# Volume per atom and band gap of crystals of two elements

Below you find the volume per atom and band gap of 10 crystals of two elements. None of these values were measured. They were calculated with PBEsol+D4 in VASP.

```
crystal,structure,volume per atom (Å³),band gap (eV)
Al2O3,P-3m1,11.24,2.4
Mg3Te,I4/mmm,22.79,0.0
Ni2Si,P6_3/mmc,10.44,0.0
Al2O3,R-3c,8.47,6.2
PbS,rock salt,25.17,0.1
In2Sb,P6_3/mmc,25.46,0.0
MgTe,wurtzite,32.72,2.5
PbSe,rock salt,27.75,0.1
TiC,rock salt,9.80,0.0
TiO2,C2/m,11.74,2.8
```

The volume per atom does not rise or fall in any clear way with the band gap. For these crystals, the two seem unrelated.